**Computed maximum zone-centre phonon frequency without LO shift, density, bulk modulus and Young's modulus, crystals that contain rhenium**

For 10 crystals that contain rhenium, the maximum zone-centre phonon frequency without LO shift, density, bulk modulus and Young's modulus below were calculated with MACE-MPA-0 in MACE.

| crystal | structure | max. phonon at Γ, no LO shift (cm⁻¹) | density (g/cm³) | bulk modulus (GPa) | Young's modulus (GPa) |
|---|---|---|---|---|---|
| Ru5Re3 | Pmm2 | 191 | 15.4 | 357.76 | 461.0 |
| VReB4 | P-6m2 | 652 | 8.7 | 251.79 | 395.5 |
| Pt3Re | I4/mmm | 165 | 21.1 | 324.22 | 349.6 |
| Ta2ReW3 | Cmm2 | 184 | 18.4 | 319.90 | 306.2 |
| ReWO6 | P4/mmm | 930 | 6.9 | 209.52 | 293.1 |
| Be4GaRe | F-43m | 636 | 8.3 | 230.96 | 201.2 |
| AlRe3 | R-3m | 242 | 16.7 | 322.09 | 200.2 |
| Sr2TiReO6 | Fm-3m | 731 | 6.7 | 170.48 | 198.6 |
| La2ReO5 | P4/n | 704 | 7.6 | 132.17 | 136.2 |
| CsReS4 | I4_1/amd | 489 | 3.6 | 13.36 | 12.6 |

Where the density is higher, the maximum zone-centre phonon frequency without LO shift tends to be lower. An exception: La2ReO5 has a higher density than CsReS4 (7.6 g/cm³ against 3.6 g/cm³), and still its maximum zone-centre phonon frequency without LO shift of 704 cm⁻¹ is higher than that of CsReS4, 489 cm⁻¹. Of these, ReWO6 has the highest maximum zone-centre phonon frequency without LO shift (930 cm⁻¹) and Pt3Re the lowest maximum zone-centre phonon frequency without LO shift (165 cm⁻¹). Split the table: 3 crystals contain oxygen, with a mean maximum zone-centre phonon frequency without LO shift of 788 cm⁻¹. The others average 366 cm⁻¹.